We calculated the formation energy, density and mean nearest-neighbour distance of 15 crystals that contain tungsten with PBEsol in VASP 6.6.1. The results are collected in the table below. Unlike the other columns, the mean atomic mass is fixed by the formula and needs no calculation.

\begin{tabular}{lrrrr}
\hline
crystal & formation energy (eV/atom) & density (g/cm³) & mean atomic mass (u) & mean nearest-neighbour distance (Å) \\
\hline
AlCuW2O8 (P2) & -2.1489 & 7.8 & 48.85 & 1.88 \\
TiCo8W3 (P-4m2) & -0.0946 & 12.7 & 89.24 & 2.43 \\
WMo5N6 (C2/m) & -0.5982 & 10.5 & 62.30 & 2.16 \\
WMoN2 (Cc) & -0.5346 & 12.9 & 76.95 & 2.15 \\
Fe3WSb4 (P2/m) & 0.1346 & 9.8 & 104.80 & 2.53 \\
CrWAsO (P4/nmm) & -0.5969 & 8.0 & 81.69 & 2.24 \\
AlW4S8 (F-43m) & -0.7964 & 7.5 & 78.37 & 2.32 \\
Zn3WN4 (Pmn2\_1) & -0.3430 & 7.5 & 54.50 & 1.93 \\
VWO5 (Amm2) & -2.2261 & 6.0 & 44.97 & 1.87 \\
Ta2VW3 (Cmmm) & -0.0558 & 16.9 & 160.73 & 2.68 \\
LuWO4 (Cmmm) & -2.6669 & 9.4 & 70.47 & 1.99 \\
NbReW (Cmmm) & -0.0658 & 16.2 & 154.32 & 2.71 \\
Sr2CuWO6 (Fm-3m) & -2.3305 & 7.0 & 51.86 & 2.10 \\
AlWMo3S8 (R3m) & -0.8991 & 5.6 & 58.09 & 2.31 \\
Nb3Ni4WSi4 (Pm) & -0.7116 & 8.6 & 67.47 & 2.38 \\
\hline
\end{tabular}

Crystals with a higher formation energy mostly have a higher mean atomic mass as well. This is a tendency, not a strict rule. Compare Zn3WN4 and AlW4S8. Zn3WN4 has the higher formation energy, -0.3430 eV/atom against -0.7964 eV/atom. Its mean atomic mass, however, is lower: 54.50 u against 78.37 u. Fe3WSb4 has the highest formation energy, 0.1346 eV/atom. LuWO4 has the lowest, -2.6669 eV/atom. Averaged over the 5 crystals that contain oxygen, the formation energy is -1.9939 eV/atom. Averaged over the rest, it is -0.3964 eV/atom.